## Crystals of three elements: maximum atomic spin moments

The table lists maximum atomic spin moments for 14 crystals of three elements, calculated with revPBE in FLEUR. Structures were relaxed beforehand with PBE. The mean atomic mass column comes from the chemical formula, not from the calculations.

| crystal | max. spin moment of an atom (μB) | mean atomic mass (u) |
|---|---|---|
| GdYO2 (R3m) | 6.77 | 69.54 |
| DyPtBi (half-Heusler) | 4.77 | 188.85 |
| MnCdO2 (Pmmm) | 4.45 | 49.84 |
| MnCr2O4 (spinel) | 4.12 | 31.85 |
| Cr2FeO4 (spinel) | 3.31 | 31.98 |
| Mn3Zn2Al (P4/mmm) | 3.06 | 53.76 |
| Fe2PdIr (P4/mmm) | 2.93 | 102.58 |
| MnAlRu6 (P4/mmm) | 2.03 | 86.04 |
| Co9RhIr2 (P-62m) | 1.82 | 84.81 |
| CoNiCu2 (Cmmm) | 1.71 | 61.18 |
| YTiO3 (P3m1) | 0.81 | 36.95 |
| ZrCoH3 (Cmcm) | 0.66 | 30.64 |
| Ag2PtIr (Pmm2) | 0.19 | 150.76 |
| TaCo2Cu (P4/mmm) | 0.14 | 90.59 |

Maximum atomic spin moment and mean atomic mass show no clear relation in this table. GdYO2 has the largest maximum atomic spin moment, 6.77 μB. TaCo2Cu has the smallest, 0.14 μB. For the 4 crystals that contain cobalt, the mean maximum atomic spin moment comes to 1.08 μB. The other crystals give 3.24 μB.